Silicon-doped crystals that contain nitrogen: calculated distance to the site's neighbours and substitution energy

The following table contains calculated distance to the site's neighbours and substitution energy for 15 silicon-doped crystals that contain nitrogen. All calculations used PET-OMat-S and were run in UPET 0.3.1.

```
crystal,crystal structure,defect,mean distance to neighbours (Å),substitution energy (eV)
BN,Cmc2_1,"Si-doped, +1% biaxial strain in the (11-20) plane, cell of 32 atoms",1.848,10.523
LaTaN2O,Fmmm,"Si-doped, cell of 30 atoms",2.387,5.603
Li3BN2,P4_2/mnm,"Si-doped, cell of 24 atoms",1.635,2.797
B3PN2,P3m1,"Si-doped, cell of 24 atoms",1.952,1.239
ScAlGa2N4,P-42m,"Si-doped, cell of 32 atoms",1.794,0.425
AlN,–,"Si-doped, sheet, cell of 32 atoms",1.690,0.318
AlGa2PN2,Cm,"Si-doped, cell of 24 atoms",1.953,0.137
P3N5,Imm2,"Si-doped, cell of 32 atoms",1.706,-0.241
HfPN3,Amm2,"Si-doped, cell of 30 atoms",1.775,-0.365
GaAl3N4,Cm,"Si-doped, cell of 32 atoms",1.798,-0.629
Ga4AsN3,P-43m,"Si-doped, cell of 32 atoms",1.933,-0.645
Sc3InN4,I4/mmm,"Si-doped, cell of 32 atoms",2.102,-0.698
AlGa4B3N8,Pmm2,"Si-doped, cell of 32 atoms",1.759,-1.417
MgGeN2,Pna2_1,"Si-doped, cell of 32 atoms",1.776,-2.308
AlGaInN3,Cm,"Si-doped, cell of 36 atoms",1.806,-2.365
```

The data do not reveal any clear connection between the distance to the site's neighbours and the substitution energy.

The defects considered are neutral. Defect energies are given with respect to the pure elements as the reservoirs for added or removed atoms.